# Data memo: surface energy and band gap of films with (11-20) faces

Scope: 8 films with (11-20) faces. Quantities: surface energy and band gap. Method: PBEsol, run in GPAW 26.7.0.

| crystal | crystal structure | film | surface energy (J/m²) | band gap (eV) |
|---|---|---|---|---|
| CoNiSi4(11-20) | R-3m | 5.7 Å | 1.84 | 0.0 |
| Al2Ni(11-20) | P-3m1 | 11.1 Å | 1.60 | 0.0 |
| Y3Si2I(11-20) | P-3m1 | 6.2 Å | 1.29 | 0.0 |
| LaY2(11-20) | P-6m2 | 5.4 Å | 1.03 | 0.0 |
| ZnCdO2(11-20) | R3m | 5.0 Å | 0.83 | 1.1 |
| PdPtBiSb(11-20) | P3m1 | 8.4 Å | 0.77 | 0.0 |
| AlIn2Sb2As(11-20) | P3m1 | 6.6 Å | 0.54 | 0.2 |
| GaAlSb2(11-20) | P3m1 | 4.3 Å | 0.49 | 1.4 |

The band gap and the surface energy tend to move in opposite directions. Where the band gap is larger, the surface energy is mostly lower. ZnCdO2(11-20) departs from the tendency relative to PdPtBiSb(11-20): a larger band gap (1.1 eV against 0.0 eV) with a higher surface energy (0.83 J/m² against 0.77 J/m²). The 3 crystals that contain antimony have a mean surface energy of 0.60 J/m². The others average 1.32 J/m². The surface energy is highest for CoNiSi4(11-20), at 1.84 J/m², and lowest for GaAlSb2(11-20), at 0.49 J/m².